### Crystals of space group Cm: effective electron mass, mean nearest-neighbour distance and density

The following table gives calculated effective electron mass, mean nearest-neighbour distance and density for 10 crystals of space group Cm. The calculations used r2SCAN and were carried out with VASP 6.6.1. Mean atomic masses are included for reference. They follow from the formula of each crystal.

```
crystal        mean atomic mass (u)  electron mass (mₑ)  mean nearest-neighbour distance (Å)  density (g/cm³)
Mg5SeS4                       32.87               0.261                               2.4586              2.3
AlGa2BP4                      37.64               0.427                               2.1731              3.5
MgZnCdO3                      41.68               0.227                               2.0047              5.2
Y3Sc2Ga3N8                    42.37               0.627                               2.0486              5.5
Al5GaSb2As4                   62.32               0.350                               2.4893              4.2
Na2ZnSnSe3S                   62.38               0.211                               2.5556              4.1
AlGaIn4As3P3                  72.81               0.073                               2.4813              4.8
Al2GaIn2SbAs4                 77.48               0.064                               2.5092              4.9
Mg5HgTe6                      90.64               0.208                               2.7992              4.4
Cd6Te4SeS                    107.99               0.095                               2.6985              5.5
```

The mean nearest-neighbour distance ranges from 2.0047 Å for MgZnCdO3 to 2.7992 Å for Mg5HgTe6. Crystals with a higher mean atomic mass tend to have a larger mean nearest-neighbour distance as well, although the relation is not strict. The tendency does not hold for MgZnCdO3 and Mg5SeS4. Although the mean atomic mass of MgZnCdO3 is higher (41.68 u compared with 32.87 u), its mean nearest-neighbour distance, 2.0047 Å, is smaller than that of Mg5SeS4, 2.4586 Å.